Calculated volumes per atom for a set of crystals of space group P-3m1

For 10 crystals of space group P-3m1, the volumes per atom given here were obtained from calculations with PBE, performed in SIESTA 5.4.2. The mean atomic mass requires no calculation of the crystal, since it is fixed by the chemical formula.

| crystal | volume per atom (Å³) | mean atomic mass (u) |
|---|---|---|
| Cs2MgTiBr6 | 34.14 | 82 |
| In2CuSn | 23.85 | 103 |
| SrZn2As2 | 23.13 | 74 |
| La2SO2 | 20.13 | 68 |
| AgPt | 16.47 | 151 |
| Mg2PbN2 | 15.22 | 57 |
| Ba2SrSn3O9 | 14.65 | 57 |
| RbLi2H3 | 13.78 | 17 |
| MgCu2SiO4 | 11.13 | 30 |
| TiMoN2 | 9.96 | 43 |

The volume per atom ranges from 9.96 Å³ for TiMoN2 to 34.14 Å³ for Cs2MgTiBr6. Crystals with a larger volume per atom generally have a higher mean atomic mass as well, although the relation is not strict. One deviation concerns Cs2MgTiBr6 and AgPt. The volume per atom is larger for Cs2MgTiBr6, at 34.14 Å³ against 16.47 Å³, but the mean atomic mass of Cs2MgTiBr6, 82 u, is lower than that of AgPt, 151 u.